Computed mean nearest-neighbour distance, density of states near the Fermi level and maximum zone-centre phonon frequency without LO shift for crystals of three elements

Calculations with PBEsol in the unnamed code gave the mean nearest-neighbour distance, density of states near the Fermi level and maximum zone-centre phonon frequency without LO shift of 10 crystals of three elements, which are collected in the table below.

```
crystal,mean nearest-neighbour distance (Å),DOS within 0.2 eV of the Fermi level (states/eV per atom),"max. phonon at Γ, no LO shift (cm⁻¹)"
Zr4AgAu (P4/mmm),2.969,0.595,208.7
LaTiPt2 (Heusler),2.944,1.313,157.0
Y5AuTe4 (I4/m),2.942,0.403,178.0
InCuAu2 (P4/mmm),2.836,0.291,162.4
CuAuSn (I4/mmm),2.667,0.295,182.7
Ni3Sn2Bi2 (C2/m),2.626,0.452,203.7
TaRu3Si2 (P4/mmm),2.533,0.547,419.1
SiSnP2 (I-42d),2.393,0.120,483.3
In2PN (P3m1),2.265,0.129,487.4
Ta2VN3 (P-6m2),2.150,0.078,644.5
```

Of the crystals in the table, Ta2VN3 had the highest maximum zone-centre phonon frequency without LO shift, at 644.5 cm⁻¹, and LaTiPt2 the lowest, at 157.0 cm⁻¹. Crystals with a higher maximum zone-centre phonon frequency without LO shift tended to have a smaller mean nearest-neighbour distance. One exception was Zr4AgAu, whose maximum zone-centre phonon frequency without LO shift of 208.7 cm⁻¹ was higher than the 162.4 cm⁻¹ of InCuAu2, while its mean nearest-neighbour distance, 2.969 Å, was larger than that of InCuAu2, 2.836 Å. For the 4 crystals in the table that contain gold, the maximum zone-centre phonon frequency without LO shift averaged 182.9 cm⁻¹. The remaining crystals averaged 399.2 cm⁻¹.